**Calculated density and formation energy for crystals that contain gallium**

The density and formation energy given below were computed for 10 crystals that contain gallium at the PBEsol level, with GPAW used for all runs.

```
crystal              density (g/cm³)  formation energy (eV/atom)
LiGaSe2 (Ima2)                 4.240                     -0.8120
Ta2GaMo (Heusler)             13.412                      0.0013
ZrTaNbGa9 (Cm)                 8.610                     -0.3941
AlGa3Ir4 (Im-3m)              15.178                     -0.5237
Ga2BiAs (P-4m2)                6.483                     -0.0845
Al2GaInSbAs3 (P2_1)            4.756                     -0.2631
Ga13C2 (R-3m)                  5.185                      0.2507
Ga2In2SbAs3 (Pmm2)             5.527                     -0.1880
GaIn2As3 (I-4m2)               5.511                     -0.2256
GaInTeSe (Fmmm)                6.130                     -0.3544
```

When density is compared with formation energy, no clear pattern is found for these crystals. In terms of formation energy, Ga13C2 comes out on top with 0.2507 eV/atom, and LiGaSe2 at the bottom with -0.8120 eV/atom.